The table lists band gaps for 8 crystals of space group P4/mmm, calculated with PBEsol+U in VASP. Geometry relaxation was done separately, with PBEsol. Unlike the other values, the mean atomic mass is not computed. It is derived from the formula.

\begin{tabular}{lrr}
\hline
crystal & band gap (eV) & mean atomic mass (u) \\
\hline
Ba2HfTiO6 & 2.146 & 60 \\
BaTi2PbO6 & 2.377 & 54 \\
Ba2ZrTiO6 & 2.326 & 51 \\
Ba2ScNbO6 & 0.473 & 51 \\
LiInO & 0.000 & 46 \\
Sr2ZrTiO6 & 2.347 & 41 \\
BaCaTi2O6 & 2.313 & 37 \\
Ca2ZrTiO6 & 2.163 & 32 \\
\hline
\end{tabular}

For these crystals, band gap and mean atomic mass are not related in any evident way. The band gap of BaTi2PbO6, 2.377 eV, is the largest in the table. That of LiInO, 0.000 eV, is the smallest.